## The density and volume per atom of crystals of space group Cmce from calculation

We start with 7 crystals of space group Cmce. Their density and volume per atom were calculated with PBE in VASP 6.6.1, and the table shows the results. The column with the mean atomic mass follows from the formula alone, not from the calculations.

```
crystal,mean atomic mass (u),density (g/cm³),volume per atom (Å³)
Mg,24,1.7,24.4
Ag,108,9.5,18.8
Au,197,17.3,18.9
Si,28,2.8,16.9
In,115,6.3,30.4
B,11,2.8,6.4
Mn,55,8.0,11.3
```

Of all the crystals in the table, Au has the highest density, at 17.3 g/cm³, and Mg the lowest density, at 1.7 g/cm³. A higher density and a higher mean atomic mass tend to go together in these crystals, even if not every crystal fits the pattern. Not every pair follows this pattern. Compare Ag and In: Ag has the higher density, 9.5 g/cm³ to 6.3 g/cm³, and still its mean atomic mass, 108 u, is lower than the 115 u of In. Although the atoms of In are heavier than those of Ag, In is the less dense crystal. This is because each atom occupies more space, 30.4 Å³ compared with 18.8 Å³. Density depends only on mass and volume per atom, so the larger volume more than makes up for the heavier atoms. Volumes calculated with PBE tend to be slightly larger than measured ones. As a result, the densities come out slightly too low.